For 6 films that contain oxygen, the ionisation energy and band gap were calculated with PBE+D2. The program used was Quantum ESPRESSO. The table below shows the results. The structures used here are not relaxed with the same method. They were relaxed earlier with PBEsol.

```
crystal,crystal structure,film,ionisation energy (eV),band gap (eV)
LiNbO3(0001),R-3,4.7 Å,6.608,4.127
MgO(001),rock salt,10.5 Å,5.233,3.662
ZrO2(100),–,"8 Å, O at the surface",7.296,3.631
NaLiAl2O4(010),C2/m,7.1 Å,5.250,3.122
NaNO2(100),Imm2,8.9 Å,5.392,2.278
Zr3Se2O4(100),–,"8 Å, Se at the surface",5.661,0.692
```

The band gap is largest for LiNbO3(0001), at 4.127 eV, and smallest for Zr3Se2O4(100), at 0.692 eV. Knowing the ionisation energy of a crystal in this table does not tell us much about its band gap.